For 7 films with (100) faces that contain germanium, the surface energy, work function and density of states near the Fermi level were calculated with r2SCAN, using VASP 6.6.1. The results are collected in the table that follows.

```
crystal          crystal structure    film  surface energy (J/m²)  work function (eV)  DOS within 0.2 eV of the Fermi level (states/eV per atom)
PtGe(100)                     Pnma  11.5 Å                   1.43                4.93                                                      0.319
TiNbSi2Ge2(100)                 C2   8.5 Å                   1.73                4.27                                                      0.497
TiNbSi3Ge(100)                  C2   6.3 Å                   1.94                4.31                                                      0.530
TiNiGe2(100)                Pmn2_1   5.8 Å                   1.23                4.56                                                      0.751
Ti2Ag2SiGe(100)             Pmn2_1   3.8 Å                   1.37                4.04                                                      0.753
ThGe2(100)                    Cmmm   4.0 Å                   1.11                4.86                                                      0.948
LaScGe(100)                 I4/mmm   8.6 Å                   1.18                3.07                                                      1.340
```

- Where the surface energy is higher, the density of states near the Fermi level is generally lower.
- The tendency does not hold everywhere. For TiNbSi3Ge(100), the surface energy is 1.94 J/m², above the 1.43 J/m² of PtGe(100), but the density of states near the Fermi level of TiNbSi3Ge(100), 0.530 states/eV per atom, is higher than that of PtGe(100), 0.319 states/eV per atom.
- The density of states near the Fermi level ranges from 0.319 states/eV per atom for PtGe(100) to 1.340 states/eV per atom for LaScGe(100).